Indium-doped crystals compared by distance to the site's neighbours, change in volume per atom and substitution energy

The distance to the site's neighbours, change in volume per atom and substitution energy of 14 indium-doped crystals were calculated with PET-OMat-S in UPET 0.3.1 and are gathered in the table that follows.

| crystal | crystal structure | defect | mean distance to neighbours (Å) | change in volume (%) | substitution energy (eV) |
|---|---|---|---|---|---|
| GeSnSe4 | I-4 | In-doped, cell of 30 atoms | 2.6339 | -0.53 | 0.1 |
| Cu2AgSn | P-6m2 | In-doped, cell of 32 atoms | 2.7186 | 0.05 | 0.1 |
| Si2SnO6 | C2 | In-doped, cell of 36 atoms | 2.0419 | 0.15 | 1.6 |
| CdS | zinc blende | In-doped, cell of 32 atoms | 2.5256 | 0.26 | 0.3 |
| TaSiC2 | P3m1 | In-doped, +1.5% biaxial strain in the (0001) plane, cell of 32 atoms | 2.2352 | 0.56 | 1.9 |
| AuPt | P4/mmm | In-doped, cell of 24 atoms | 2.9108 | 0.69 | -1.0 |
| Na3Sn | I4/mmm | In-doped, cell of 32 atoms | 3.4738 | 0.85 | 0.4 |
| CuAgHgGeTe4 | I-4 | In-doped, cell of 32 atoms | 2.8224 | 1.00 | -0.6 |
| Ga6Sb5As | Pmm2 | In-doped, cell of 24 atoms | 2.8169 | 1.73 | 0.2 |
| SiGe | Cm | In-doped, cell of 30 atoms | 2.5981 | 2.05 | 0.8 |
| BaSrTi2O6 | Amm2 | In-doped, cell of 30 atoms | 2.1498 | 3.04 | 6.4 |
| SiC | P6_3mc | In-doped, cell of 32 atoms | 2.1240 | 3.31 | 4.3 |
| MgZnAl4O8 | Cm | In-doped, cell of 28 atoms | 2.1957 | 3.47 | 3.1 |
| Si3N4 | I-43d | In-doped, cell of 28 atoms | 2.0842 | 4.97 | 4.4 |

No crystal here exceeds In-doped BaSrTi2O6 in substitution energy, and none falls below In-doped AuPt, whose value of -1.0 eV compares with 6.4 eV for In-doped BaSrTi2O6. There is a broad tendency for the substitution energy to move opposite to the distance to the site's neighbours, so that a larger distance to the site's neighbours mostly comes with a lower substitution energy. Not every pair follows it, however. For In-doped Na3Sn the distance to the site's neighbours is 3.4738 Å and for In-doped GeSnSe4 it is 2.6339 Å, so In-doped Na3Sn has the larger distance to the site's neighbours, but its substitution energy of 0.4 eV is higher than the 0.1 eV found for In-doped GeSnSe4. The 3 crystals that contain oxygen have a mean substitution energy of 3.7 eV, while the remaining ones average 1.0 eV. The energies listed are for neutral defects, with atoms exchanged against the pure elements.